Calculated density of states near the Fermi level, mean nearest-neighbour distance and density (method PBEsol, code VASP) are tabulated for 11 crystals that contain tantalum. The mean atomic mass follows directly from the composition and is not a calculated quantity.

| crystal | structure | DOS within 0.2 eV of the Fermi level (states/eV per atom) | mean nearest-neighbour distance (Å) | mean atomic mass (u) | density (g/cm³) |
|---|---|---|---|---|---|
| Ta2Nb | P-3m1 | 1.3 | 2.8217 | 151.6 | 14.3 |
| TaRu2 | P6_422 | 1.2 | 2.6410 | 127.7 | 14.1 |
| Ta3Nb2Ru5 | P4/mmm | 1.0 | 2.6999 | 123.4 | 13.2 |
| LuYZrTa | Pmm2 | 1.0 | 3.0634 | 134.0 | 9.5 |
| TaNbCN | Pm | 0.5 | 2.2221 | 75.0 | 11.4 |
| ZrTaV2Ge2 | P4mm | 0.4 | 2.5965 | 86.6 | 9.2 |
| TaNbV2C4 | C2/m | 0.4 | 2.1254 | 53.0 | 8.9 |
| Ta3Nb3C2N | P3 | 0.3 | 2.1555 | 95.5 | 11.8 |
| CsLaTa2O6 | Fm-3m | 0.3 | 2.1988 | 73.0 | 9.0 |
| HfTaNbC3 | Imm2 | 0.3 | 2.2352 | 81.4 | 11.9 |
| Ta4N5 | I4/m | 0.2 | 2.1002 | 88.2 | 13.3 |

LuYZrTa marks the upper end of the mean nearest-neighbour distance range with 3.0634 Å, and Ta4N5 the lower end with 2.1002 Å. Crystals with a higher density of states near the Fermi level tend to have a larger mean nearest-neighbour distance as well. Compare TaNbV2C4 and HfTaNbC3: density of states near the Fermi level 0.4 states/eV per atom and 0.3 states/eV per atom, mean nearest-neighbour distance 2.1254 Å and 2.2352 Å. Despite the higher density of states near the Fermi level, TaNbV2C4 has the smaller mean nearest-neighbour distance.